**Crystals of space group P3m1: minimum direct gap, shear modulus and bulk modulus**

Here you will find 10 crystals of space group P3m1 with their minimum direct gap, shear modulus and bulk modulus, each value calculated using optB88-vdW as implemented in SIESTA 5.4.2. These results do not show that every listed crystal can be made. Several may exist only on paper.

| crystal | minimum direct gap (eV) | shear modulus (GPa) | bulk modulus (GPa) |
|---|---|---|---|
| CdHgS2 | 0.264 | 12.92 | 54.8 |
| Zn6Te2Se3S | 0.376 | 23.17 | 63.1 |
| Ga3InSe2S2 | 0.655 | 16.97 | 31.3 |
| ZrSeS | 1.213 | 25.05 | 37.7 |
| ZnBeTeSe | 1.505 | 31.12 | 56.9 |
| HfSeS | 1.560 | 26.55 | 39.5 |
| YScAlN3 | 1.578 | 117.83 | 190.8 |
| ScAlInN3 | 2.288 | 118.30 | 193.6 |
| YAlN2 | 2.613 | 40.25 | 129.6 |
| ZnBeS2 | 3.278 | 38.23 | 75.2 |

Crystals with a larger minimum direct gap tend to have a higher shear modulus as well, though the trend has exceptions. ZnBeS2 runs against this trend. Its minimum direct gap is larger than that of YScAlN3 (3.278 eV against 1.578 eV), yet its shear modulus is lower (38.23 GPa against 117.83 GPa).